In this round I calculated mean nearest-neighbour distance, shear modulus and bulk modulus for 13 crystals of space group P4/mmm using MACE with MACE-MPA-0, and I list the values here. The mean atomic mass in the table is not a calculated result. It follows directly from the formula of each crystal.

| crystal | mean nearest-neighbour distance (Å) | shear modulus (GPa) | mean atomic mass (u) | bulk modulus (GPa) |
|---|---|---|---|---|
| ZnNi3Ru2 | 2.57 | 98.7 | 73.93 | 211.3 |
| ZrTaPb2O6 | 2.22 | 56.8 | 78.26 | 152.6 |
| PdPt | 2.78 | 59.3 | 150.75 | 203.6 |
| Ta2SiC | 2.39 | 107.0 | 100.50 | 212.2 |
| Tl2ICl | 3.45 | 6.4 | 142.78 | 14.9 |
| LuTiN2 | 2.24 | 158.8 | 62.71 | 232.9 |
| Li5ZrAs2N | 2.27 | 40.8 | 32.20 | 64.3 |
| NbAl2Ru3 | 2.65 | 117.1 | 75.01 | 215.7 |
| Cs2YAuI6 | 3.21 | 6.8 | 131.31 | 11.6 |
| NaPbO2 | 2.31 | 48.5 | 65.55 | 79.0 |
| Fe5Co4Pt | 2.49 | 81.5 | 71.00 | 205.9 |
| Fe2Mo2N | 2.09 | 88.9 | 63.52 | 205.2 |
| Ta2RuW | 2.78 | 116.3 | 161.70 | 285.5 |

Of the crystals in the table, LuTiN2 has the highest shear modulus (158.8 GPa) and Tl2ICl the lowest shear modulus (6.4 GPa). As far as I can see, the bulk modulus tends to follow the shear modulus: where the shear modulus is higher, the bulk modulus is usually higher too.

The trend fails for LuTiN2 and Ta2RuW. LuTiN2 leads in shear modulus, 158.8 GPa to 116.3 GPa, and yet its bulk modulus of 232.9 GPa is lower than the 285.5 GPa of Ta2RuW. The mean shear modulus differs between the two groups, at 110.7 GPa for the 3 crystals that contain ruthenium and 65.5 GPa for all others.